For 11 crystals that contain molybdenum, the minimum direct gap, volume per atom and density were calculated with LDA in SIESTA and collected in the table below. Mean atomic masses were taken from the composition given by each formula and were not part of the calculated results.

```
crystal    structure  minimum direct gap (eV)  mean atomic mass (u)  volume per atom (Å³)  density (g/cm³)
W3MoO12         I4mm                    0.211                    52                 13.63             6.39
Ba2CaMoO6       I4/m                    2.195                    51                 14.07             5.98
W3MoS8           R3m                    1.650                    75                 16.81             7.44
WMoS4          P-6m2                    1.642                    68                 16.86             6.70
WMo3S8          Imm2                    1.515                    61                 16.89             5.97
Mo2SeS3        P-3m1                    1.638                    61                 17.65             5.76
Mo4Se5S3        P3m1                    1.063                    73                 18.50             6.54
WMo3Se8         Imm2                    1.235                    92                 19.82             7.70
Mo2Te3Se        P3m1                    0.862                   109                 22.97             7.88
Mo4Te7Se        P3m1                    0.653                   113                 23.78             7.89
WMo3Te8        P-6m2                    1.007                   124                 24.46             8.44
```

No crystal in the table exceeded WMo3Te8 in density, which came to 8.44 g/cm³, and none fell below Mo2SeS3, at 5.76 g/cm³. The crystals with the higher density generally also had the higher mean atomic mass. An exception was Ba2CaMoO6: its density of 5.98 g/cm³ was higher than the 5.76 g/cm³ of Mo2SeS3, yet its mean atomic mass, 51 u, was lower than that of Mo2SeS3, 61 u. Although its atoms were heavier, Mo2SeS3 was less dense than Ba2CaMoO6, because its volume per atom was larger: 17.65 Å³ against 14.07 Å³. The 3 crystals that contain tellurium had a mean density of 8.07 g/cm³, the others a mean of 6.56 g/cm³.